Calculated formation energy and lattice parameter a of crystals of space group P-62m

The following table gives calculated values for 7 crystals of space group P-62m: the formation energy and lattice parameter a, obtained with optB88-vdW in VASP.

| crystal | formation energy (eV/atom) | a (Å) |
|---|---|---|
| InCu5 | 0.036 | 4.672 |
| InPd5 | -0.292 | 4.881 |
| InAg5 | -0.022 | 5.124 |
| Ni2Ge | -0.263 | 6.510 |
| Pt2Ge | -0.310 | 6.859 |
| Ti2Ge | -0.593 | 6.961 |
| Cu2Ge | 0.115 | 7.138 |

Sorting the crystals by formation energy leaves the lattice parameter a without any clear order, so the two appear unrelated in this set. Of the crystals in the table, Cu2Ge has the largest lattice parameter a (7.138 Å) and InCu5 has the smallest lattice parameter a (4.672 Å). A mean lattice parameter a of 4.892 Å is found for the 3 crystals that contain indium, against 6.867 Å for the remaining ones.